The distance to the site's neighbours, change in volume per atom and density of states near the Fermi level of point defects in crystals that contain aluminium

The following table contains the distance to the site's neighbours, change in volume per atom and density of states near the Fermi level of 11 point defects in crystals that contain aluminium. None of the values are measured. They were obtained from calculations with PBEsol in VASP.

```
crystal    crystal structure                                                             defect  mean distance to neighbours (Å)  change in volume (%)  DOS within 0.4 eV of the Fermi level (states/eV per atom)
Al2GaCo2                P3m1                                         Si-doped, cell of 30 atoms                             2.32                 −0.78                                                       0.70
Al2Pt                 I4/mmm  Pd-doped, +1% biaxial strain in the (001) plane, cell of 24 atoms                             2.56                 −0.03                                                       0.40
TiAl4Mo                 Amm2                     16.7% W, −1% biaxial strain in the (010) plane                             2.79                  0.17                                                       0.61
AlIr2Si2               P-3m1                                                           8.33% Cu                             2.60                  0.27                                                       0.18
TiAl3NiPt               Amm2                                                           16.7% Mg                             2.74                  0.40                                                       0.51
Al2FeIr              Heusler                                                             25% Zn                             2.54                  0.70                                                       0.80
AlNi               CsCl type                                                           6.25% Cr                             2.51                  0.73                                                       0.52
TaAl3                 I4/mmm                                                           11.1% Zr                             2.84                  1.07                                                       0.21
AlRu               CsCl type                                                           6.25% Sc                             2.65                  1.38                                                       0.75
AlCu                    C2/m                                                             10% Zn                             2.61                  1.40                                                       0.22
Zr2Al4C5                R-3m                                                             25% In                             2.26                  5.43                                                       0.16
```

Of all the entries, Zr2Al4C5 with 25% In shows the smallest distance to the site's neighbours and TaAl3 with 11.1% Zr the largest, with values of 2.26 Å and 2.84 Å respectively. For the crystals listed, the change in volume per atom and the distance to the site's neighbours appear to vary independently of each other.